### Table of maximum atomic spin moment and density for crystals of space group C2

None of the numbers below were measured. The maximum atomic spin moment and density of these 15 crystals of space group C2 were calculated with rev-vdW-DF2 in VASP 6.6.1.

<table>
<tr><th>crystal</th><th>max. spin moment of an atom (μB)</th><th>density (g/cm³)</th></tr>
<tr><td>CrNiAs2Se6</td><td>2.4</td><td>5.55</td></tr>
<tr><td>VAgP2Se6</td><td>1.9</td><td>4.96</td></tr>
<tr><td>VCuP2Se6</td><td>1.9</td><td>4.89</td></tr>
<tr><td>NiGeP2Se6</td><td>1.1</td><td>4.78</td></tr>
<tr><td>MnGeP2Se6</td><td>4.2</td><td>4.52</td></tr>
<tr><td>MnNiAs2S6</td><td>1.4</td><td>4.06</td></tr>
<tr><td>CoAs2PCl2</td><td>1.6</td><td>4.00</td></tr>
<tr><td>CuMoP2S6</td><td>2.1</td><td>3.54</td></tr>
<tr><td>FeCoP2S6</td><td>3.0</td><td>3.39</td></tr>
<tr><td>FeNiP2S6</td><td>3.1</td><td>3.32</td></tr>
<tr><td>MnFeP2S6</td><td>3.9</td><td>3.19</td></tr>
<tr><td>MnCrP2S6</td><td>3.9</td><td>3.18</td></tr>
<tr><td>MnSnP2S6</td><td>4.2</td><td>3.18</td></tr>
<tr><td>TiCrCl6</td><td>3.0</td><td>2.81</td></tr>
<tr><td>MnH4SCl2O</td><td>4.4</td><td>2.22</td></tr>
</table>

Of all the crystals here, CrNiAs2Se6 has the highest density (5.55 g/cm³) and MnH4SCl2O the lowest (2.22 g/cm³). Crystals with a higher density tend to have a smaller maximum atomic spin moment, though not in every case. Not every crystal fits. CrNiAs2Se6 has a density of 5.55 g/cm³ and MnNiAs2S6 one of 4.06 g/cm³, so the density of CrNiAs2Se6 is higher. Yet the maximum atomic spin moment of CrNiAs2Se6 is larger: 2.4 μB against 1.4 μB.